## Effective electron mass and minimum direct gap for crystals that contain strontium

The table below lists the effective electron mass and minimum direct gap of 8 crystals that contain strontium, calculated with PBE in Quantum ESPRESSO 7.5. From the formula alone follows the mean atomic mass, so this column is not a calculated result.

```
crystal              electron mass (mₑ)  mean atomic mass (u)  minimum direct gap (eV)
Sr7CaTi8O24 (Pm-3m)                0.57                  35.5                      1.8
Sr2I2O (Ibam)                      0.30                  89.0                      3.3
BaSr2Ti3O9 (Cmmm)                  0.59                  40.0                      2.0
Ba2SrZr3O9 (P-3m1)                 0.51                  52.0                      3.4
SrMg2As2 (P-3m1)                   0.36                  57.2                      1.5
Sr2SI2 (Ibam)                      0.33                  92.2                      3.2
SrCaLi8B4O12 (P2/m)                0.61                  16.1                      4.6
Sr2GaAgO4 (P4/mmm)                 0.28                  52.1                      1.7
```

On the whole, the effective electron mass runs against the mean atomic mass, with a higher mean atomic mass usually accompanied by a smaller effective electron mass. Compared with Sr2GaAgO4, Sr2SI2 has the higher mean atomic mass (92.2 u against 52.1 u), but its effective electron mass, 0.33 mₑ, is larger than the 0.28 mₑ of Sr2GaAgO4.

A close match in mean atomic mass does not mean a close match in effective electron mass: Ba2SrZr3O9 and Sr2GaAgO4 have 52.0 u and 52.1 u, but 0.51 mₑ and 0.28 mₑ. The effective electron mass ranges from 0.28 mₑ for Sr2GaAgO4 to 0.61 mₑ for SrCaLi8B4O12.